Band gaps for a set of crystals that contain sulfur

Listed here are 15 crystals that contain sulfur with their band gaps, calculated with rSCAN in GPAW. The structures used here had been relaxed with PBEsol. The column for mean atomic mass is derived from the formula alone.

```
crystal          structure  mean atomic mass (u)  band gap (eV)
CuAsS                 Pnma                    57          0.000
Li2TiNiS4             P2/m                    31          0.000
Hg2SeS                P3m1                   128          0.000
Sn2Pb2TeSe2S        P4/mmm                   121          0.000
BaNiS2              P4/nmm                    65          0.000
YCu2PS2             I4/mmm                    52          0.000
Li2Ga2Se3S              Cm                    53          0.231
Mg3ZnS4              Pm-3m                    33          0.597
BaCu2S2             I4/mmm                    66          0.636
ZnCd3S4               Amm2                    66          1.652
Y3CuTeSeS3             P-6                    70          1.824
TaCu3S4              P-43m                    62          2.071
Zn4SeS3               P3m1                    55          2.248
Ba2SO                 R-3m                    81          2.272
Li2S          antifluorite                    15          3.837
```

In this set, the mean atomic mass does not follow the band gap in any clear way.